Elk 10.4.9 calculations at the RPBE level gave the minimum direct gaps of the 9 crystals with the wurtzite structure listed here. All calculations use structures relaxed earlier with PBE. The column for mean atomic mass is derived from the formula alone.

| crystal | mean atomic mass (u) | minimum direct gap (eV) |
|---|---|---|
| SiC | 20.0 | 3.98 |
| MgS | 28.2 | 3.60 |
| MgO | 20.2 | 3.57 |
| MgSe | 51.6 | 2.76 |
| MgTe | 76.0 | 2.54 |
| AlP | 29.0 | 2.44 |
| AlSb | 74.4 | 1.03 |
| CdSe | 95.7 | 0.70 |
| CuCl | 49.5 | 0.70 |

The minimum direct gap shows no steady direction in the series MgO 3.57 eV, MgS 3.60 eV, MgSe 2.76 eV, MgTe 2.54 eV, where one element moves down a group. The mean atomic mass tends to be lower where the minimum direct gap is larger. MgTe runs against this: its minimum direct gap is larger than that of CuCl (2.54 eV against 0.70 eV), but its mean atomic mass is higher (76.0 u against 49.5 u). Another pair runs against the tendency: MgSe has the larger minimum direct gap (2.76 eV, against 2.44 eV for AlP) but the higher mean atomic mass (51.6 u, against 29.0 u). Averaged over the 4 crystals that contain magnesium, the minimum direct gap is 3.12 eV. The remaining crystals average 1.77 eV.